## Crystals of space group Cm that contain platinum compared by formation energy, volume per atom and lattice parameter c

Calculations with LDA in SIESTA 5.4.2 provided the formation energy, volume per atom and lattice parameter c of 8 crystals of space group Cm that contain platinum, which are summarized in the table below.

| crystal | formation energy (eV/atom) | volume per atom (Å³) | c (Å) |
|---|---|---|---|
| CoNiPt2Ir4Si8 | −0.732 | 13.568 | 8.03 |
| Pt2SnSe3S3 | −0.483 | 20.158 | 8.11 |
| Pt3TeSe4S | −0.371 | 20.299 | 8.23 |
| PtIrTe2S2 | −0.344 | 19.782 | 6.51 |
| PdPt3Te4 | −0.209 | 22.124 | 6.86 |
| Ni2PdPt2 | −0.011 | 12.911 | 5.79 |
| NiPd2Pt2 | −0.004 | 13.672 | 6.00 |
| PtWTe4 | −0.003 | 25.101 | 6.30 |

The formation energy and the lattice parameter c tend to move in opposite directions: a higher formation energy usually comes with a smaller lattice parameter c. Not every pair follows the rule. For Pt3TeSe4S the formation energy is −0.371 eV/atom and for CoNiPt2Ir4Si8 it is −0.732 eV/atom, yet the lattice parameter c of Pt3TeSe4S (8.23 Å) is larger than that of CoNiPt2Ir4Si8 (8.03 Å). The mean lattice parameter c is 7.44 Å for the crystals outside the group of 3 that contain palladium, and 6.22 Å within that group.